**Table of minimum optical phonon frequency, maximum atomic spin moment and maximum zone-centre phonon frequency without LO shift for crystals that contain iron**

The following 14 crystals that contain iron are shown with minimum optical phonon frequency, maximum atomic spin moment and maximum zone-centre phonon frequency without LO shift. The calculations used PBE and were run in the unnamed plane-wave code.

| crystal | structure | min. optical phonon at Γ (cm⁻¹) | max. spin moment of an atom (μB) | max. phonon at Γ, no LO shift (cm⁻¹) |
|---|---|---|---|---|
| Na2MnFeF6 | C2/m | 60 | 4.2 | 417 |
| La2FeBiO6 | R-3 | 82 | 3.8 | 527 |
| Hf2FeCuO6 | R3 | 74 | 3.7 | 626 |
| Zr2FeCuO6 | R3 | 76 | 3.7 | 611 |
| CrFeO3 | R-3 | 147 | 3.5 | 599 |
| Na2FeCoF6 | C2/m | 75 | 3.5 | 399 |
| K2MgFeF6 | C2/m | 86 | 3.4 | 430 |
| FeNi4Ir2Ge | P4/mmm | 76 | 2.9 | 263 |
| Fe5Ni | R-3m | 72 | 2.8 | 289 |
| FeCo2Si | Heusler | 235 | 2.8 | 312 |
| Fe5Ni4Pt | Pmmm | 49 | 2.8 | 271 |
| FeNi | P4/mmm | 203 | 2.7 | 287 |
| FeCo2 | I4/mmm | 153 | 2.6 | 263 |
| ZnFe2Co | P4/mmm | 163 | 2.6 | 279 |

Crystals that contain oxygen, 4 of them, have a mean maximum atomic spin moment of 3.7 μB. The remaining ones have a mean of 3.0 μB. Where the maximum atomic spin moment is larger, the maximum zone-centre phonon frequency without LO shift is mostly higher as well. FeNi4Ir2Ge and FeNi go against this. The maximum atomic spin moment of FeNi4Ir2Ge is larger, 2.9 μB against 2.7 μB. Yet its maximum zone-centre phonon frequency without LO shift is lower, 263 cm⁻¹ against 287 cm⁻¹.